Density of states near the Fermi level and Fermi velocity for a set of crystals that contain carbon

For 7 crystals that contain carbon, the density of states near the Fermi level and Fermi velocity below were calculated with LDA+SOC in GPAW. Before these calculations, the crystal structures were relaxed with r2SCAN. The mean atomic mass needs no calculation of the crystal. The formula gives it.

| crystal | structure | DOS within 0.2 eV of the Fermi level (states/eV per atom) | mean atomic mass (u) | mean Fermi velocity (×10⁵ m/s) |
|---|---|---|---|---|
| NbC | rock salt | 0.4 | 52.46 | 7.976 |
| Ge3C | P3m1 | 0.2 | 57.48 | 4.357 |
| Mo2BC | R-3m | 0.4 | 53.68 | 3.992 |
| Ta2C | CdI2 type | 0.2 | 124.64 | 3.302 |
| Nb2C | CdI2 type | 0.5 | 65.94 | 2.894 |
| V2C | CdI2 type | 0.6 | 37.96 | 2.090 |
| Sc2C | CdI2 type | 0.9 | 33.97 | 2.069 |

As a tendency, the Fermi velocity is lower where the density of states near the Fermi level is higher. Compare NbC and Ta2C: NbC has the higher density of states near the Fermi level (0.4 states/eV per atom, 0.2 states/eV per atom), but the higher Fermi velocity (7.976 ×10⁵ m/s, 3.302 ×10⁵ m/s). Across V2C 0.6 states/eV per atom, Nb2C 0.5 states/eV per atom, Ta2C 0.2 states/eV per atom, where one element moves down its group, the density of states near the Fermi level drops step by step.